The table lists the lattice parameter c and formation energy of 8 crystals of space group Pbcn that contain oxygen, calculated with SevenNet-0 in SevenNet.

```
crystal,c (Å),formation energy (eV/atom)
Y2O3,5.93,-3.530
In2O3,5.69,-1.576
PbO2,5.59,-0.864
SnO2,5.31,-1.673
Ga2O3,5.19,-1.801
Al2O3,4.99,-2.956
GeO2,4.83,-1.622
SiO2,4.53,-2.578
```

No crystal in the table exceeds the formation energy of PbO2 (−0.864 eV/atom), and none falls below that of Y2O3 (−3.530 eV/atom). Within this set, the formation energy gives no useful indication of the lattice parameter c. Down the group, the formation energy does not change monotonically: SiO2 −2.578 eV/atom, GeO2 −1.622 eV/atom, SnO2 −1.673 eV/atom, PbO2 −0.864 eV/atom.